## Calculated minimum direct gaps for crystals that contain tin

Calculated here with PBEsol+D3 in GPAW: minimum direct gaps of 10 crystals that contain tin, one row per crystal. For the structures, a prior PBEsol relaxation was used. The mean atomic mass follows from the formula alone and is not an output of the runs.

| crystal | structure | mean atomic mass (u) | minimum direct gap (eV) |
|---|---|---|---|
| Sn4Se3S5 | Cm | 72.7 | 0.45 |
| ZnHgSnTe3 | Imm2 | 127.9 | 0.62 |
| SnO2 | P4_2/mnm | 50.2 | 0.66 |
| SiSnSe4 | C2 | 77.1 | 0.95 |
| Zn3SnSe2S2 | Cmm2 | 67.1 | 1.51 |
| Al3InSn2O8 | Cm | 40.1 | 1.68 |
| RbLaSn2O6 | P4/mmm | 55.8 | 1.85 |
| SnSiO4 | P2_1/c | 35.1 | 1.85 |
| BaSr2Sn3O9 | P4/mmm | 54.2 | 1.89 |
| SnSiO4 | P2_1 | 35.1 | 2.60 |

The largest minimum direct gap in the table belongs to SnSiO4 (P2_1) (2.60 eV), the smallest minimum direct gap to Sn4Se3S5 (0.45 eV). Crystals with a higher mean atomic mass tend to have a smaller minimum direct gap, though not in every case. Not every pair follows the tendency. The mean atomic mass of Zn3SnSe2S2 is higher than that of SnO2 (67.1 u versus 50.2 u), while its minimum direct gap of 1.51 eV is larger than the 0.66 eV of SnO2. Those that contain oxygen, 6 in number, average a minimum direct gap of 1.76 eV. For the other crystals the mean is 0.88 eV.